## Calculated Debye temperature, Young's modulus and mean nearest-neighbour distance for crystals that contain selenium

The table below gives Debye temperature, Young's modulus and mean nearest-neighbour distance for 14 crystals that contain selenium, all calculated with PBE using VASP.

```
crystal         structure  elastic Debye temperature (K)  Young's modulus (GPa)  mean nearest-neighbour distance (Å)
SiSeS          I2_12_12_1                         261.21                  39.72                                2.209
CaTiSeO2           P4/mmm                         512.99                 157.54                                2.258
SiSe2               I-42d                         213.06                  34.52                                2.312
Sc4SeN3             Pm-3m                         672.76                 262.40                                2.402
Be2Cd2TeSe3          Pmm2                         251.57                  64.66                                2.410
Li8SeS3             Pm-3m                         514.92                  73.75                                2.493
HgAl2Se4           spinel                         241.05                  65.11                                2.607
Mg2ZnCdTe2Se2        Cmm2                         202.92                  41.98                                2.614
Cd4TeSeS2              Pm                         188.66                  41.57                                2.621
Mg4ZnSe5             C2/m                         356.93                  97.88                                2.723
Mg2TeSe            P4/nmm                         314.59                  82.22                                2.739
CdHg3Te2Se2          Cmm2                         141.38                  34.88                                2.756
NdSe            rock salt                         219.63                  70.23                                3.016
CdPb3Se4            Pm-3m                         198.15                  64.97                                3.057
```

The highest Young's modulus in the table belongs to Sc4SeN3 (262.40 GPa), the lowest to SiSe2 (34.52 GPa). Where the Debye temperature is higher, the Young's modulus is usually higher too. One exception is SiSeS: its Debye temperature is higher than that of CdPb3Se4 (261.21 K against 198.15 K), yet its Young's modulus is lower (39.72 GPa against 64.97 GPa). I also found SiSe2 and Cd4TeSeS2 going against it. With 213.06 K against 188.66 K, SiSe2 has a higher Debye temperature than Cd4TeSeS2, while its Young's modulus of 34.52 GPa is lower than that of Cd4TeSeS2, which is 41.57 GPa.